### Crystals of space group Cm: density and mean nearest-neighbour distance

In the table, 10 crystals of space group Cm are given with their density and mean nearest-neighbour distance, which were obtained from PET-OMat-S+D3(BJ) calculations in UPET 0.3.1. The mean atomic mass column is obtained from the formula alone, not from the calculations.

```json
[
  {"crystal": "Al6Ga2P7N", "density (g/cm³)": 2.947, "mean atomic mass (u)": 33.3, "mean nearest-neighbour distance (Å)": 2.216},
  {"crystal": "W4Se5S3", "density (g/cm³)": 8.894, "mean atomic mass (u)": 102.2, "mean nearest-neighbour distance (Å)": 2.458},
  {"crystal": "Ga4BiSb3", "density (g/cm³)": 5.976, "mean atomic mass (u)": 106.6, "mean nearest-neighbour distance (Å)": 2.666},
  {"crystal": "Ba4Zn2Bi2AsP", "density (g/cm³)": 6.037, "mean atomic mass (u)": 120.4, "mean nearest-neighbour distance (Å)": 2.915},
  {"crystal": "AlGa3S6", "density (g/cm³)": 3.772, "mean atomic mass (u)": 42.9, "mean nearest-neighbour distance (Å)": 2.305},
  {"crystal": "Mo3SeS5", "density (g/cm³)": 5.468, "mean atomic mass (u)": 58.6, "mean nearest-neighbour distance (Å)": 2.409},
  {"crystal": "W3TeS5", "density (g/cm³)": 8.151, "mean atomic mass (u)": 93.3, "mean nearest-neighbour distance (Å)": 2.439},
  {"crystal": "Mg4TeSe3", "density (g/cm³)": 3.483, "mean atomic mass (u)": 57.7, "mean nearest-neighbour distance (Å)": 2.589},
  {"crystal": "Ga3InS4", "density (g/cm³)": 4.174, "mean atomic mass (u)": 56.5, "mean nearest-neighbour distance (Å)": 2.366},
  {"crystal": "Hg5Te4Se", "density (g/cm³)": 7.779, "mean atomic mass (u)": 159.2, "mean nearest-neighbour distance (Å)": 2.772}
]
```

The mean nearest-neighbour distance of Ba4Zn2Bi2AsP, 2.915 Å, is the largest value in the table. At the other end, 2.216 Å is obtained for Al6Ga2P7N. When the crystals are compared by mean nearest-neighbour distance, those with the larger values are mostly found to have a higher mean atomic mass too. This does not hold for every pair. Mg4TeSe3 has a larger mean nearest-neighbour distance than W3TeS5 (2.589 Å against 2.439 Å), but a lower mean atomic mass (57.7 u against 93.3 u).